**Data set of crystals with the Heusler structure: density of states near the Fermi level and Fermi velocity**

The density of states near the Fermi level and Fermi velocity listed here for 13 crystals with the Heusler structure are calculated values. We obtained them with PBEsol in FLEUR. The structures used here are not relaxed with the same method. They were relaxed earlier with PBE. The mean atomic mass in the table is not a result of the calculations. It follows directly from the formula.

```
crystal  DOS within 0.2 eV of the Fermi level (states/eV per atom)  mean atomic mass (u)  mean Fermi velocity (×10⁵ m/s)
TiTaCu2                                                      1.204                  89.0                             1.9
Ca2LiMg                                                      1.101                  27.9                             4.4
MnNi2Sn                                                      0.654                  72.8                             4.5
MnRh2Ge                                                      0.521                  83.3                             3.7
LiIn2Ru                                                      0.508                  84.4                             6.3
LaMgHg2                                                      0.500                 141.1                             7.1
TiRe2Mo                                                      0.402                 129.1                             4.1
ScInCu2                                                      0.380                  71.7                             6.0
ZrCdCu2                                                      0.369                  82.7                             5.4
ScZn2Au                                                      0.326                  93.2                             6.5
Zn2AuPd                                                      0.324                 108.5                            11.0
MgAlAg2                                                      0.216                  66.8                            12.9
LiMgPd2                                                      0.189                  61.0                            10.7
```

TiTaCu2 has the highest density of states near the Fermi level in the table, at 1.204 states/eV per atom. The lowest density of states near the Fermi level belongs to LiMgPd2, at 0.189 states/eV per atom. As a rule, the Fermi velocity is lower where the density of states near the Fermi level is higher. This is a tendency, not a strict law. LaMgHg2 and ZrCdCu2 are an example where the tendency fails: the density of states near the Fermi level of LaMgHg2 is higher (0.500 states/eV per atom against 0.369 states/eV per atom), and still its Fermi velocity, 7.1 ×10⁵ m/s, is higher than the 5.4 ×10⁵ m/s found for ZrCdCu2.